### Calculated maximum atomic spin moment and maximum gap near the Fermi level of point defects in crystals that contain aluminium

Using VASP 6.6.1 with HSE06+D3(BJ), I calculated the maximum atomic spin moment and maximum gap near the Fermi level of 10 point defects in crystals that contain aluminium, and these are the values. The calculations start from structures previously relaxed with PBEsol.

| crystal | crystal structure | defect | max. spin moment of an atom (μB) | max. gap near the Fermi level (eV) |
|---|---|---|---|---|
| AlSb | zinc blende | Sb vacancy, cell of 31 atoms | 0.05 | 0.8 |
| AlCuTe2 | P3m1 | 5.56% Cl | 0.06 | 0.5 |
| AlGaInP3 | P3m1 | Si-doped, cell of 36 atoms | 0.07 | 1.6 |
| AlAgO2 | P6_3/mmc | Cd-doped, cell of 32 atoms | 0.13 | 2.1 |
| Al2AsP | R3m | As vacancy, cell of 27 atoms | 0.14 | 1.4 |
| AlN | wurtzite | Ge-doped, −0.5% biaxial strain in the (0001) plane, cell of 36 atoms | 0.21 | 4.2 |
| GaAlAs2 | R3m | Al vacancy, cell of 27 atoms | 0.22 | 1.0 |
| AlBN2 | Pmc2_1 | 25% Hg | 0.27 | 2.8 |
| Al3GaO6 | R3 | Pb-doped, cell of 40 atoms | 0.31 | 2.5 |
| ZnAl4CdO8 | Cm | Al vacancy (site 2 of 4), cell of 27 atoms | 0.48 | 2.3 |

- In general, where the maximum atomic spin moment is larger, the maximum gap near the Fermi level tends to be larger too.
- The Al vacancy in GaAlAs2 and Cd-doped AlAgO2 go against this. The Al vacancy in GaAlAs2 has the larger maximum atomic spin moment of the two (0.22 μB against 0.13 μB), but its maximum gap near the Fermi level of 1.0 eV is smaller than the 2.1 eV of Cd-doped AlAgO2.
- For the 3 crystals that contain oxygen, the maximum atomic spin moment averages 0.31 μB, while the others average 0.15 μB.
- Of all entries, the Al vacancy in ZnAl4CdO8 shows the largest maximum atomic spin moment, at 0.48 μB, while the smallest maximum atomic spin moment belongs to the Sb vacancy in AlSb, at 0.05 μB.